Density of states near the Fermi level, formation energy and lattice parameter a of crystals of space group P-6m2 that contain nitrogen

The density of states near the Fermi level, formation energy and lattice parameter a given here for 7 crystals of space group P-6m2 that contain nitrogen are calculated values (rev-vdW-DF2, VASP). Unlike the other columns, the mean atomic mass was derived from the formula.

```
crystal    mean atomic mass (u)  DOS within 0.2 eV of the Fermi level (states/eV per atom)  formation energy (eV/atom)   a (Å)
BeSiN2                       16                                                      0.102                     −0.2882  2.9236
SiGeN2                       32                                                      0.467                      0.1852  3.1761
SiSnN2                       44                                                      0.540                      0.5088  3.4148
In2B2AsN3                    46                                                      0.281                      0.6110  3.5475
SiPbN2                       66                                                      0.603                      0.9983  3.5487
CdGeN2                       53                                                      0.574                      1.0296  3.4881
Al2B2SbN3                    30                                                      0.500                      1.9698  3.7600
```

The density of states near the Fermi level ranges from 0.102 states/eV per atom for BeSiN2 to 0.603 states/eV per atom for SiPbN2. The mean atomic mass tends to increase with the density of states near the Fermi level: crystals whose density of states near the Fermi level is higher mostly have a higher mean atomic mass. Although the density of states near the Fermi level of Al2B2SbN3 (0.500 states/eV per atom) is higher than that of In2B2AsN3 (0.281 states/eV per atom), the mean atomic mass of Al2B2SbN3 (30 u) is lower than that of In2B2AsN3 (46 u). Descending the group in the series SiGeN2 0.467 states/eV per atom, SiSnN2 0.540 states/eV per atom, SiPbN2 0.603 states/eV per atom raises the density of states near the Fermi level at every step.